This table holds the calculated Fermi velocities of 12 crystals of three elements. The calculations were done in VASP 6.6.1 at the BLYP level. Before these calculations, all structures were relaxed with PBEsol. The mean atomic mass in the table is not a calculated result. It follows directly from the formula.

```
crystal	mean atomic mass (u)	mean Fermi velocity (×10⁵ m/s)
InAgAu (R3m)	139.89	9.90
GaInTe2 (R-3m)	109.94	8.96
CoPdSn2 (P-3m1)	100.69	6.46
ZrWN2 (P-6m2)	75.77	5.88
Mn2PdPt (Pmmm)	102.84	4.56
V2GeSn (Pmmm)	73.31	3.50
AlAuTe2 (P3m1)	119.79	3.01
Co2CuAg (Cm)	72.32	2.90
Fe2TeSe (P-6m2)	79.57	2.84
Ti2AlRu (P4/mmm)	55.95	2.64
Co2NiCu (Cm)	60.03	2.56
Co2CuPt (Cm)	94.12	2.56
```

On the whole, a higher mean atomic mass tends to come with a higher Fermi velocity. An exception: Co2CuPt has a mean atomic mass of 94.12 u and Co2CuAg one of 72.32 u, so the mean atomic mass of Co2CuPt is higher. Even so, the Fermi velocity of Co2CuPt (2.56 ×10⁵ m/s) is lower than that of Co2CuAg (2.90 ×10⁵ m/s). The 3 crystals that contain copper have a mean Fermi velocity of 2.67 ×10⁵ m/s, while the others average 5.31 ×10⁵ m/s.